# Maximum atomic spin moment and change in volume per atom for a set of magnesium-doped crystals

Calculations with r2SCAN in VASP provided the maximum atomic spin moment and change in volume per atom of 7 magnesium-doped crystals, which are summarized in the table below.

| crystal | crystal structure | defect | max. spin moment of an atom (μB) | change in volume (%) |
|---|---|---|---|---|
| Li2NbMn3O8 | C2/m | Mg-doped, cell of 28 atoms | 3.6 | -1.10 |
| LaAlO3 | Cmcm | Mg-doped, cell of 30 atoms | 0.2 | 0.48 |
| Zn2Co3O8 | P6_3mc | Mg-doped, cell of 26 atoms | 0.7 | 0.17 |
| Al2O3 | C2/m | Mg-doped, cell of 30 atoms | 0.1 | 1.94 |
| Li3TaO4 | I-43m | Mg-doped, cell of 32 atoms | 0.3 | 0.66 |
| Al5InN6 | Cm | Mg-doped, cell of 36 atoms | 0.1 | 1.16 |
| CsKScAgCl6 | F-43m | Mg-doped, cell of 40 atoms | 0.3 | -1.44 |

When the crystals are compared pairwise, the one with the larger change in volume per atom mostly has the smaller maximum atomic spin moment. An exception is found in Mg-doped Zn2Co3O8 and Mg-doped CsKScAgCl6. The change in volume per atom is 0.17 % for Mg-doped Zn2Co3O8 and -1.44 % for Mg-doped CsKScAgCl6, so Mg-doped Zn2Co3O8 has the larger change in volume per atom, while its maximum atomic spin moment, 0.7 μB, is larger than that of Mg-doped CsKScAgCl6, 0.3 μB. Among these crystals, Mg-doped Al2O3 has the largest change in volume per atom (1.94 %), while Mg-doped CsKScAgCl6 has the smallest (-1.44 %). The mean change in volume per atom is -0.43 % for the crystals outside the group of 3 that contain aluminium, and 1.19 % within that group.